For this part of the report, 8 crystals of space group P-6m2 were calculated with r2SCAN in the unnamed code, and their density of states near the Fermi level and formation energy are given in the table.

```
crystal   DOS within 0.2 eV of the Fermi level (states/eV per atom)  formation energy (eV/atom)
CaLiPb                                                        0.368                      −0.602
Ta3W2N5                                                       0.347                      −0.842
Ni3CuSn2                                                      0.429                      −0.010
TiRuWC                                                        0.485                      −0.403
TaNbCo6                                                       0.784                      −0.041
NbRuMoC                                                       0.579                      −0.204
Hf2CN                                                         0.223                      −1.379
TiW3N4                                                        0.364                      −0.663
```

The density of states near the Fermi level ranged from 0.223 states/eV per atom for Hf2CN to 0.784 states/eV per atom for TaNbCo6. When the crystals were compared, those with a higher formation energy mostly also had a higher density of states near the Fermi level. Ni3CuSn2 and NbRuMoC went against this. With −0.010 eV/atom, Ni3CuSn2 had a higher formation energy than NbRuMoC, which had −0.204 eV/atom. Even so, the density of states near the Fermi level of Ni3CuSn2, 0.429 states/eV per atom, was lower than that of NbRuMoC, 0.579 states/eV per atom. Splitting the table into the 3 crystals that contain nitrogen and the rest gave a mean density of states near the Fermi level of 0.311 states/eV per atom for the first group and 0.529 states/eV per atom for the second.